This entry gives densities for 16 crystals that contain oxygen. The values come from SevenNet-0+D3(BJ) calculations in SevenNet 0.13.0. The column for mean atomic mass is not computed. It is taken from the chemical formula.

```
crystal            mean atomic mass (u)  density (g/cm³)
GeSnO4 (P6_3mc)                   42.56             2.82
MgZn3O4 (Cc)                      35.56             4.88
Sr2ZrSnO6 (Fm-3m)                 48.12             5.67
Ta2VSbO10 (Pm)                    49.61             6.82
HfSiO4 (P2)                       45.10             4.55
MgZnSi2O6 (R3)                    24.18             4.48
MgZrAl2O6 (R32)                   26.55             4.65
LaYAl2O6 (P-3m1)                  37.78             4.95
HfSiSn2O8 (Immm)                  47.67             7.02
LaNbGe2O6 (Amm2)                  47.31             4.59
TiPbO4 (Cmmm)                     53.18             7.18
TiGeO4 (P6_3mc)                   30.75             2.23
SiC2O6 (C222)                     16.46             2.74
Sc2CdO4 (spinel)                  38.05             4.81
HfSnO4 (Cm)                       60.20             6.90
Ba4CaO5 (I4/mmm)                  66.94             5.53
```

A higher density mostly goes with a higher mean atomic mass in this table. Compare MgZn3O4 with HfSiO4. MgZn3O4 has the higher density (4.88 g/cm³ against 4.55 g/cm³), but its mean atomic mass is lower (35.56 u against 45.10 u). HfSiO4 is less dense than MgZn3O4 although its atoms are heavier. The reason is that they take up more room: 16.5 Å³ per atom against 12.1 Å³. MgZrAl2O6 and GeSnO4 do not follow the trend either. The density of MgZrAl2O6 (4.65 g/cm³) is higher than that of GeSnO4 (2.82 g/cm³), but the mean atomic mass of MgZrAl2O6 (26.55 u) is lower than the mean atomic mass of GeSnO4 (42.56 u). Why is GeSnO4 less dense than MgZrAl2O6 with heavier atoms? Its atoms take up more room, 25.0 Å³ per atom against 9.5 Å³. Similar density does not mean similar mean atomic mass here. MgZrAl2O6 and LaNbGe2O6 have 4.65 g/cm³ and 4.59 g/cm³, but 26.55 u and 47.31 u.